The following table holds calculated values of the volume per atom and density for 14 crystals that contain sulfur. The calculations were done with SevenNet-l3i5+D3(BJ) in SevenNet.

| crystal | volume per atom (Å³) | density (g/cm³) |
|---|---|---|
| BaS2 (Cmce) | 29.92 | 3.73 |
| GaIn5Se5S (P3m1) | 28.28 | 5.24 |
| SnS2 (I-42d) | 26.86 | 3.77 |
| Hg3Sb2S2Cl8 (C2/m) | 26.46 | 4.99 |
| K2S3 (Cmc2_1) | 26.24 | 2.21 |
| CdHg5S6 (Pm) | 25.96 | 6.97 |
| Ag2S (Pn-3m) | 25.81 | 5.31 |
| Th2SeS5 (Pm) | 25.53 | 5.72 |
| SbSeS (C2/m) | 24.21 | 5.32 |
| GaAgSeS (I2_12_12_1) | 22.93 | 5.23 |
| Al2SeS (R3m) | 22.74 | 3.01 |
| MgZn3S4 (Cm) | 20.21 | 3.58 |
| Na3LiS4 (P-3m1) | 19.40 | 2.18 |
| WSeS (Pm) | 18.59 | 8.78 |

No clear relation between the density and the volume per atom can be seen in this table. For the density, the mean atomic mass (in u) is divided by the volume per atom (in Å³), and the quotient is multiplied by 1.6605 to obtain g/cm³. The highest density in the table is found for WSeS (8.78 g/cm³), and the lowest for Na3LiS4 (2.18 g/cm³). Similar values of density, 2.21 g/cm³ for K2S3 and 2.18 g/cm³ for Na3LiS4, go here with clearly different volumes per atom: 26.24 Å³ and 19.40 Å³.